**Computed minimum direct gaps for crystals of two elements**

The table lists the minimum direct gaps of 11 crystals of two elements, calculated with SCAN in VASP. All values refer to crystal structures that had been relaxed with PBEsol in an earlier step. Of the quantities in the table, the mean atomic mass alone is fixed by the formula and is not a calculated result.

```
crystal	minimum direct gap (eV)	mean atomic mass (u)
PtSe (P4_2/m)	0.36	137
Ta2O5 (Pmm2)	3.06	63
WO3 (P6/mmm)	1.69	58
BeO (wurtzite)	8.49	13
HfO2 (fluorite)	4.26	70
As2O3 (Pccn)	3.23	40
HfO2 (P4_2/nmc)	5.16	70
KF (rock salt)	6.90	29
ZrO2 (I4_1/amd)	4.72	41
BAs (zinc blende)	3.57	43
OsSi (P2_13)	0.70	109
```

A higher mean atomic mass is, for most entries, accompanied by a smaller minimum direct gap. Compared with As2O3, HfO2 (P4_2/nmc) combines a higher mean atomic mass (70 u versus 40 u) with a larger minimum direct gap (5.16 eV versus 3.23 eV), contrary to the tendency stated above. BeO and PtSe mark the two ends of the minimum direct gap range, at 8.49 eV and 0.36 eV respectively.